# Crystals that contain titanium: mean nearest-neighbour distance and density

For 9 crystals that contain titanium, the mean nearest-neighbour distance and density were computed at the HISS level with the unnamed code. The results are collected in the table. Unlike the other values, the mean atomic mass follows from the chemical formula.

```
crystal                     mean atomic mass (u)  mean nearest-neighbour distance (Å)  density (g/cm³)
TiW3 (Fm-3m)                                 150                                 2.73           15.916
BaTiSe3 (cubic perovskite)                    84                                 2.72            5.543
BaTiSe3 (P4mm)                                84                                 2.63            5.444
BaTiS3 (cubic perovskite)                     56                                 2.59            4.269
Ti4C3N (Pm-3m)                                30                                 2.13            5.174
Ti2N (rutile)                                 37                                 2.04            5.084
Ba2CaTi4PbO12 (Fmm2)                          45                                 2.01            6.131
BaTi2PbO6 (Pmm2)                              54                                 2.01            7.116
TiSiC2 (P-4m2)                                25                                 1.93            3.601
```

Of all entries, the mean nearest-neighbour distance is largest for TiW3 (2.73 Å) and smallest for TiSiC2 (1.93 Å). Crystals with a larger mean nearest-neighbour distance tend to have a higher mean atomic mass as well. This tendency is not followed by Ti4C3N and BaTi2PbO6. Although Ti4C3N has the larger mean nearest-neighbour distance (2.13 Å against 2.01 Å), its mean atomic mass is lower (30 u against 54 u). A close match in the mean nearest-neighbour distance is found between TiW3 and BaTiSe3 (cubic perovskite) (2.73 Å and 2.72 Å). Their mean atomic masses, 150 u and 84 u, are clearly apart.